### Table of elastic constant C12 and lattice parameter c for crystals of the WC type

This table holds elastic constant C12 and lattice parameter c for 10 crystals of the WC type. The values come from PET-MAD-S 1.6 calculations run in UPET.

```
crystal,C12 (GPa),c (Å)
LuMg,39.17,5.467
AuPt,160.48,4.874
AuRu,204.65,4.583
CuIr,169.60,4.259
HfS,76.26,3.435
NbP,96.05,3.353
MoP,82.98,3.196
WP,144.79,3.186
WN,207.89,2.884
TaN,134.63,2.870
```

WN tops the table in elastic constant C12 with 207.89 GPa, while LuMg comes last with 39.17 GPa. The elastic constants C12 do not follow the lattice parameters c in any recognisable pattern. For WN and TaN the lattice parameter c is almost the same, 2.884 Å and 2.870 Å, but the elastic constants C12 differ clearly, at 207.89 GPa and 134.63 GPa.